Calculated elastic constant C12, elastic constant C11, minimum optical phonon frequency and elastic constant C13 for crystals that contain oxygen

Calculations with PBE+D3 in SIESTA give the elastic constant C12, elastic constant C11, minimum optical phonon frequency and elastic constant C13 shown here. The set holds 7 crystals that contain oxygen.

| crystal | C12 (GPa) | C11 (GPa) | min. optical phonon at Γ (cm⁻¹) | C13 (GPa) |
|---|---|---|---|---|
| LiAuO (I4/mmm) | 89 | 130.5 | 45.0 | 44.89 |
| Bi2IBrO2 (P4mm) | 47 | 106.3 | 53.7 | 21.99 |
| Sb2IBrO2 (P4mm) | 51 | 112.9 | 23.3 | 20.07 |
| Bi2SeO2 (R-3m) | 53 | 123.9 | 38.5 | 17.19 |
| CdSnO3 (R32) | 137 | 229.1 | 92.1 | 88.75 |
| ZnO (wurtzite) | 143 | 193.7 | 116.1 | 120.84 |
| Ba2ZnHgO4 (P4/mmm) | 51 | 112.2 | 52.6 | 19.33 |

At the top of the range is ZnO, with the highest minimum optical phonon frequency: 116.1 cm⁻¹. At the bottom is Sb2IBrO2, with 23.3 cm⁻¹. Minimum optical phonon frequency and elastic constant C13 tend to move together. Where the minimum optical phonon frequency is higher, the elastic constant C13 is mostly higher. Take Bi2IBrO2 and LiAuO. Bi2IBrO2 has the higher minimum optical phonon frequency, 53.7 cm⁻¹ against 45.0 cm⁻¹. But its elastic constant C13 is lower, 21.99 GPa against 44.89 GPa.